### Oxygen interstitials and their calculated maximum shift of a host atom and density of states near the Fermi level

We list below the maximum shift of a host atom and density of states near the Fermi level of 12 oxygen interstitials. None of these numbers is measured: all come from r2SCAN calculations run in VASP.

```
crystal     crystal structure                            defect  max. shift of a host atom (Å)  DOS within 0.4 eV of the Fermi level (states/eV per atom)
Zr2Hf2C3N                R-3m  O interstitial, cell of 33 atoms                            0.2                                                       0.17
TaB2                   P6/mmm  O interstitial, cell of 25 atoms                            0.3                                                       0.27
ZrTiH4                   C2/m  O interstitial, cell of 25 atoms                            2.3                                                       0.35
WSi2                   I4/mmm  O interstitial, cell of 28 atoms                            0.3                                                       0.16
V2H                  I4_1/amd  O interstitial, cell of 25 atoms                            0.3                                                       0.54
HfTi2C3                 P-3m1  O interstitial, cell of 25 atoms                            0.2                                                       0.15
Ti                        hcp  O interstitial, cell of 37 atoms                            0.0                                                       1.08
HfNbCN                    R3m  O interstitial, cell of 29 atoms                            0.3                                                       0.29
IrO2                   rutile  O interstitial, cell of 25 atoms                            0.7                                                       0.45
Re2C                 P6_3/mmc  O interstitial, cell of 25 atoms                            0.1                                                       0.34
Hf5CN4                   R-3m  O interstitial, cell of 31 atoms                            0.3                                                       0.21
Zr3Hf2NbN6               P2/m  O interstitial, cell of 25 atoms                            0.4                                                       0.27
```

The density of states near the Fermi level is highest for the O interstitial in Ti, at 1.08 states/eV per atom, and lowest for the O interstitial in HfTi2C3, at 0.15 states/eV per atom. For these crystals, the maximum shift of a host atom does not rise or fall in any regular way with the density of states near the Fermi level. The mean density of states near the Fermi level is 0.22 states/eV per atom for the 5 crystals that contain hafnium and 0.46 states/eV per atom for all the others.